Crystals that contain hydrogen: maximum atomic spin moment and band gap

This page collects calculated maximum atomic spin moment and band gap for 6 crystals that contain hydrogen. The calculations were carried out in VASP 6.6.1 at the PBE0 level. The calculations were done on structures that had previously been relaxed with PBEsol. The mean atomic mass is not a calculated result but follows from the formula.

```
crystal,max. spin moment of an atom (μB),band gap (eV),mean atomic mass (u)
CsMnH3 (cubic perovskite),4.46,3.6,38.2
CrAs4H12ICl2 (C2/m),2.99,3.4,28.1
NaMnH3 (cubic perovskite),4.21,3.3,16.2
RbMnH3 (cubic perovskite),4.40,4.0,28.7
CrH12IN4Cl2 (C2/m),2.97,4.8,15.9
KMnH3 (cubic perovskite),4.35,4.3,19.4
```

When the crystals are compared by mean atomic mass, those with the higher values are mostly found to have a larger maximum atomic spin moment too. CrAs4H12ICl2 and NaMnH3 go against this. Although the mean atomic mass of CrAs4H12ICl2 (28.1 u) is higher than that of NaMnH3 (16.2 u), a smaller maximum atomic spin moment is obtained for CrAs4H12ICl2: 2.99 μB against 4.21 μB.